Calculated minimum direct gap, ionisation energy and electron affinity of films that contain silicon

For 8 films that contain silicon, I computed the minimum direct gap, ionisation energy and electron affinity with VASP 6.6.1 at the HSEsol level, and the results are collected in the following table. The geometry of each crystal comes from a prior relaxation with PBEsol.

```
crystal,crystal structure,film,minimum direct gap (eV),ionisation energy (eV),electron affinity (eV)
TiSiC2(11-20),P3m1,4.9 Å,1.298,4.7,3.5
Si2Sn(100),I4_1/amd,"6.1 Å, H-capped",1.522,4.9,3.4
SiGe(100),Pmma,"3.9 Å, H-capped",2.856,5.5,2.6
TiSiN2O(010),Cc,5.8 Å,3.214,6.1,2.9
Si3N4(0001),P6_3/m,7.3 Å,3.230,6.7,3.5
LaNbSi2O8(100),I-4m2,6.9 Å,4.136,8.4,4.3
SiGeO4(100),P-42_1m,8.6 Å,4.876,9.8,5.0
SiO2(0001),P3_121,9.1 Å,5.373,9.7,4.3
```

The electron affinity ranges from 2.6 eV for SiGe(100) to 5.0 eV for SiGeO4(100). As a tendency, the electron affinity and the ionisation energy rise together: the crystals whose electron affinity is larger are mostly those whose ionisation energy is higher. TiSiC2(11-20) does not fit this tendency: its electron affinity is larger than that of TiSiN2O(010) (3.5 eV against 2.9 eV), yet its ionisation energy is lower (4.7 eV against 6.1 eV). Of the crystals in the table, 4 contain oxygen. Their mean electron affinity is 4.1 eV, compared with 3.2 eV for the remaining ones.